A table of substitution energy and distance to the site's neighbours for point defects in crystals that contain zirconium

The substitution energy and distance to the site's neighbours shown for these 12 point defects in crystals that contain zirconium are calculated values, obtained with SevenNet-l3i5+D3(BJ) in SevenNet 0.13.0.

```
crystal      crystal structure                            defect  substitution energy (eV)  mean distance to neighbours (Å)
ZrAsBr                       –  S-doped, sheet, cell of 36 atoms                      -0.1                           2.5388
ZrHfSnSe6                 P3m1        Sb-doped, cell of 36 atoms                       1.1                           2.8994
ZrHfO4                   P-4m2        Sc-doped, cell of 24 atoms                       2.6                           2.1371
ZrSnO4                   P-3m1        Cl-doped, cell of 24 atoms                       1.7                           2.6156
ZrHfSeS3                  P3m1         P-doped, cell of 24 atoms                       1.7                           2.5488
Zr2Hf3Se7S3               P3m1        Cl-doped, cell of 45 atoms                      -0.3                           2.6883
Ba2ZrSnO6               P4/mmm        Sb-doped, cell of 40 atoms                       0.8                           2.0349
ZrHf2TiO8                 Pmm2         F-doped, cell of 24 atoms                      -0.4                           2.0297
Zr3HfO8                   Amm2        Nb-doped, cell of 24 atoms                       3.2                           1.9467
ZrSnS4                   P-3m1        Se-doped, cell of 36 atoms                       0.3                           2.6991
ZrHfGe2O8                I-4m2        Al-doped, cell of 36 atoms                      -1.4                           1.7614
ZrHf3Se8                 P-3m1         P-doped, cell of 36 atoms                       1.6                           2.5372
```

Across the table, substitution energies run from -1.4 eV for Al-doped ZrHfGe2O8 to 3.2 eV for Nb-doped Zr3HfO8. There is no obvious trend linking distance to the site's neighbours to substitution energy among these crystals.

All defects here carry no charge. Their energies assume that atoms are exchanged with the pure elements.